### Degree of spin polarisation near the Fermi level, formation energy and lattice parameter a calculated for crystals of space group P3m1 that contain selenium

We calculated the degree of spin polarisation near the Fermi level, formation energy and lattice parameter a of 14 crystals of space group P3m1 that contain selenium with rev-vdW-DF2 in VASP. The table gives the values.

| crystal | degree of spin polarisation (%) | formation energy (eV/atom) | a (Å) |
|---|---|---|---|
| VMoSe3S | 20.18 | -0.78 | 3.271 |
| VCrSe2S2 | 21.49 | -0.76 | 3.174 |
| VWTe2Se2 | 39.93 | -0.39 | 3.432 |
| ZrReSnSe6 | 41.50 | -0.52 | 3.714 |
| VWTe3Se | 43.30 | -0.28 | 3.496 |
| VWTeSe3 | 44.84 | -0.50 | 3.371 |
| CrTeSe | 55.62 | -0.30 | 3.604 |
| ReSnSeS3 | 62.73 | -0.26 | 3.569 |
| ZrVSe3S | 65.61 | -1.04 | 3.558 |
| PdReSe2S2 | 67.00 | -0.17 | 3.496 |
| VPtTe2Se2 | 69.15 | -0.38 | 3.805 |
| VPtSe2S2 | 71.40 | -0.59 | 3.534 |
| VSnSe2S2 | 77.50 | -0.55 | 3.577 |
| VGe2SbSe5 | 97.50 | -0.32 | 3.907 |

A larger lattice parameter a tended to go with a higher degree of spin polarisation near the Fermi level in this set. The tendency did not hold for ZrReSnSe6 and PdReSe2S2. Although the lattice parameter a of ZrReSnSe6 was larger (3.714 Å, compared with 3.496 Å), its degree of spin polarisation near the Fermi level came out lower (41.50 %, compared with 67.00 %). The degree of spin polarisation near the Fermi level ranged from 20.18 % for VMoSe3S to 97.50 % for VGe2SbSe5, so these two crystals had the lowest and the highest degree of spin polarisation near the Fermi level in the set.